Minimum direct gaps computed for crystals of two elements

For 15 crystals of two elements, minimum direct gaps were computed at the PBE+D3(BJ) level with CP2K, as listed below. All geometries come from a prior relaxation with PBEsol. The mean atomic mass is derived from the composition alone, not from the calculations.

| crystal | minimum direct gap (eV) | mean atomic mass (u) |
|---|---|---|
| SiO2 (Cmce) | 6.3 | 20 |
| SiO2 (P3_221) | 6.1 | 20 |
| La2O3 (P-3m1) | 4.0 | 65 |
| SiO2 (P6_3/mmc) | 5.4 | 20 |
| Si3N4 (I-43d) | 4.2 | 20 |
| Li3Sb (P6_3/mmc) | 1.9 | 36 |
| BP (zinc blende) | 3.5 | 21 |
| Si3N4 (P31c) | 4.8 | 20 |
| Lu2O3 (P-3m1) | 4.0 | 80 |
| Sr3As4 (Fdd2) | 0.8 | 80 |
| Ga2O3 (R-3c) | 2.9 | 37 |
| Sb2O3 (Pccn) | 2.0 | 58 |
| Ca3Sb2 (P-3m1) | 0.9 | 73 |
| Bi2O3 (Pccn) | 2.2 | 93 |
| MgO (rock salt) | 4.6 | 20 |

As a rule, the entries with higher mean atomic masses show smaller minimum direct gaps. Compare Lu2O3 with Li3Sb: mean atomic mass 80 u and 36 u, minimum direct gap 4.0 eV and 1.9 eV. Here the higher mean atomic mass comes with the larger minimum direct gap.

Likewise, Bi2O3 has a higher mean atomic mass than Ca3Sb2, with 93 u against 73 u, but a larger minimum direct gap, with 2.2 eV against 0.9 eV. The minimum direct gap ranges from 0.8 eV for Sr3As4 to 6.3 eV for SiO2 (Cmce).